## Point defects in crystals that contain silicon: change in volume per atom, density of states near the Fermi level and distance to the site's neighbours

For 10 point defects in crystals that contain silicon, the change in volume per atom, density of states near the Fermi level and distance to the site's neighbours were calculated with LDA using CP2K 2026.2, and the results are collected in the table below.

| crystal | crystal structure | defect | change in volume (%) | DOS within 0.4 eV of the Fermi level (states/eV per atom) | mean distance to neighbours (Å) |
|---|---|---|---|---|---|
| ZrTi3Si3Ge | Pm | 8.33% Sb, +2.4% biaxial strain in the (001) plane | 1.042 | 0.47 | 2.74 |
| Ti3VSi2Ge2 | Pmmm | 12.5% Al, −1.6% biaxial strain in the (001) plane | 0.375 | 0.67 | 2.71 |
| Ni4Si3Ge | R3 | 25% Fe | -2.145 | 0.37 | 2.54 |
| CoNi3Si8 | Cmmm | 12.5% Ge | 2.084 | 0.21 | 2.54 |
| Si3Ge4C | P3m1 | Sn-doped, cell of 32 atoms | 1.885 | 0.11 | 2.45 |
| Si6SnC | P-42m | Sb-doped, cell of 32 atoms | 2.253 | 0.19 | 2.39 |
| Si2GeC | Cmm2 | 25% As | -0.502 | 0.14 | 2.35 |
| Si3C | P3m1 | 25% P | 9.219 | 0.19 | 2.34 |
| Si2Ge3Sn | P3m1 | B-doped, cell of 24 atoms | -3.597 | 0.10 | 2.14 |
| Si5Ge2SnC2 | R3m | 25% B | 1.151 | 0.21 | 2.06 |

As the distance to the site's neighbours becomes larger, the density of states near the Fermi level mostly becomes higher too, with some exceptions. Compare Sn-doped Si3Ge4C with Si5Ge2SnC2 with 25% B: Sn-doped Si3Ge4C has the larger distance to the site's neighbours (2.45 Å against 2.06 Å) but the lower density of states near the Fermi level (0.11 states/eV per atom against 0.21 states/eV per atom).

For the 5 crystals that contain carbon, the mean density of states near the Fermi level comes to 0.17 states/eV per atom. For all other crystals it is 0.36 states/eV per atom. Of the crystals in the table, Ti3VSi2Ge2 with 12.5% Al has the highest density of states near the Fermi level (0.67 states/eV per atom) and B-doped Si2Ge3Sn the lowest density of states near the Fermi level (0.10 states/eV per atom).